Values of mean nearest-neighbour distance and surface energy for 16 films with (101) faces. They were calculated in SevenNet 0.13.0 with SevenNet-0.

| crystal | crystal structure | film | mean nearest-neighbour distance (Å) | surface energy (J/m²) |
|---|---|---|---|---|
| BaCu2As2(101) | I4/mmm | 11.8 Å | 2.611 | 0.4 |
| La2BiO2(101) | I4/mmm | 7.7 Å | 2.440 | 0.5 |
| LaSbTe(101) | P4/nmm | 7.9 Å | 3.085 | 0.5 |
| BaNi2P2(101) | I4/mmm | 7.5 Å | 2.409 | 0.5 |
| Ba2LuCu3O6(101) | P4/mmm | 3.6 Å | 2.010 | 0.6 |
| ZrGeO4(101) | I4_1/a | 4.4 Å | 1.815 | 0.9 |
| RbFe2As2(101) | I4/mmm | 3.6 Å | 2.452 | 0.9 |
| PdSi(101) | P4/nmm | 11.3 Å | 2.445 | 1.0 |
| MnGa(101) | P4/mmm | 10.9 Å | 2.613 | 1.2 |
| LaMn2Si2(101) | I4/mmm | 3.8 Å | 2.393 | 1.5 |
| SiO2(101) | rutile | 11.3 Å | 1.705 | 1.8 |
| Hf2Ge(101) | I4/mcm | 10.2 Å | 2.763 | 1.8 |
| Hf2Si(101) | I4/mcm | 14.0 Å | 2.725 | 2.1 |
| NiMo(101) | P4/mmm | 10.7 Å | 2.567 | 2.2 |
| Ta2Si(101) | I4/mcm | 5.9 Å | 2.572 | 2.4 |
| Ti4AlRu5(101) | P4/mmm | 11.9 Å | 2.530 | 2.4 |

Surface energy says little about mean nearest-neighbour distance in this set. No clear pattern shows. Crystals that contain barium number 3. On average their surface energy is 0.5 J/m². For the remaining crystals it is 1.5 J/m².